**Results for point defects in crystals that contain nitrogen: change in volume per atom and maximum gap near the Fermi level**

Below are 10 point defects in crystals that contain nitrogen with their change in volume per atom and maximum gap near the Fermi level. All values were calculated with r2SCAN+rVV10 using the unnamed plane-wave code.

```
crystal  crystal structure                      defect  change in volume (%)  max. gap near the Fermi level (eV)
CdSiN2              Pna2_1   O-doped, cell of 32 atoms                  0.99                                1.65
SiC2N4               Pn-3m  Ge-doped, cell of 56 atoms                 -5.56                                2.99
PtN2                  Pa-3  In-doped, cell of 48 atoms                  1.46                                1.33
Mg3BN3            P6_3/mmc  Ge-doped, cell of 56 atoms                  1.56                                0.56
AlN            zinc blende  Mn-doped, cell of 54 atoms                  0.48                                1.79
MnCN2                 R-3m  Ge-doped, cell of 32 atoms                  5.04                                0.68
ZnAlNO              Pmc2_1  Cl-doped, cell of 32 atoms                  5.03                                2.31
HgCN2               P2_1/c  Cd-doped, cell of 32 atoms                 -2.11                                2.15
Ge3N4               P6_3/m  Fe-doped, cell of 42 atoms                  0.28                                0.82
SiN2                  Pa-3  Rh-doped, cell of 48 atoms                  1.79                                3.63
```

At 3.63 eV, the maximum gap near the Fermi level of Rh-doped SiN2 is the largest maximum gap near the Fermi level here. The smallest maximum gap near the Fermi level is that of Ge-doped Mg3BN3, at 0.56 eV. Sorting by change in volume per atom doesn't bring the maximum gap near the Fermi level into any clear order here. Compare Ge-doped MnCN2 and Cl-doped ZnAlNO: almost the same change in volume per atom, at 5.04 % and 5.03 %, but a maximum gap near the Fermi level of 0.68 eV against 2.31 eV.